The table below lists the formation energies of 8 crystals that contain ruthenium, calculated with r2SCAN+D3(BJ) in the unnamed code. Unlike the other columns, the mean atomic mass is not calculated but simply read off from the formula.

| crystal | structure | mean atomic mass (u) | formation energy (eV/atom) |
|---|---|---|---|
| IrRuO4 | Cmmm | 59.5 | -1.0817 |
| Ti2CuRu | P4/mmm | 65.1 | -0.4279 |
| RuS2 | rutile | 55.1 | -0.4662 |
| Ba2AlRuO6 | Fm-3m | 49.9 | -2.5789 |
| Nb2CuRu | Cmmm | 87.6 | -0.0717 |
| Sr3ZrRuO7 | I4mm | 47.3 | -2.8666 |
| NbGaRhRu | P4mm | 91.7 | -0.5130 |
| NbAlRhRu | P4mm | 81.0 | -0.6906 |

Of the crystals in the table, Nb2CuRu has the highest formation energy, -0.0717 eV/atom, and Sr3ZrRuO7 the lowest, -2.8666 eV/atom. On the whole, crystals with a higher mean atomic mass also tend to have a higher formation energy, although the trend is not without exceptions. NbGaRhRu is one case that doesn't fit. Its mean atomic mass of 91.7 u is higher than the 65.1 u of Ti2CuRu. Its formation energy of -0.5130 eV/atom is lower than the -0.4279 eV/atom of Ti2CuRu.